Niobium vacancies in crystals that contain sulfur: outward shift of the neighbours, defect formation energy, maximum shift of a host atom and density of states near the Fermi level

For 8 niobium vacancies in crystals that contain sulfur I ran PBE+D3(BJ) calculations in the unnamed code to get the outward shift of the neighbours, defect formation energy, maximum shift of a host atom and density of states near the Fermi level. The values are in the table.

\begin{tabular}{lrrrrrr}
\hline
crystal & crystal structure & defect & mean outward shift of neighbours (Å) & defect formation energy (eV) & max. shift of a host atom (Å) & DOS within 0.4 eV of the Fermi level (states/eV per atom) \\
\hline
Nb2Se3S & P3m1 & Nb vacancy (next to 6 Se), cell of 23 atoms & -0.02 & 4.36 & 0.071 & 0.59 \\
NbSeS & P6\_3mc & Nb vacancy, cell of 23 atoms & 0.06 & 4.56 & 0.536 & 0.54 \\
TiNbS4 & P-6m2 & Nb vacancy, cell of 23 atoms & 0.05 & 5.91 & 0.066 & 0.50 \\
Nb2TeS3 & Pmn2\_1 & Nb vacancy (5-fold site), cell of 23 atoms & -0.10 & 4.15 & 1.393 & 0.48 \\
NbPtSe3S & P3m1 & Nb vacancy, cell of 23 atoms & -0.05 & 3.64 & 0.188 & 0.36 \\
Nb2W2Se7S & P3m1 & Nb vacancy (site 1 of 2), cell of 47 atoms & 0.00 & 4.18 & 0.062 & 0.32 \\
NbWS4 & P-6m2 & Nb vacancy, cell of 23 atoms & 0.03 & 5.72 & 0.060 & 0.28 \\
NbMoS4 & P-6m2 & Nb vacancy, −1.2\% biaxial strain in the (0001) plane, cell of 23 atoms & 0.01 & 5.58 & 0.055 & 0.27 \\
\hline
\end{tabular}

As a rough rule, a larger maximum shift of a host atom comes with a higher density of states near the Fermi level in these crystals. One exception is the Nb vacancy in Nb2TeS3: its maximum shift of a host atom is larger than that of the Nb vacancy in Nb2Se3S (1.393 Å against 0.071 Å), yet its density of states near the Fermi level is lower (0.48 states/eV per atom against 0.59 states/eV per atom).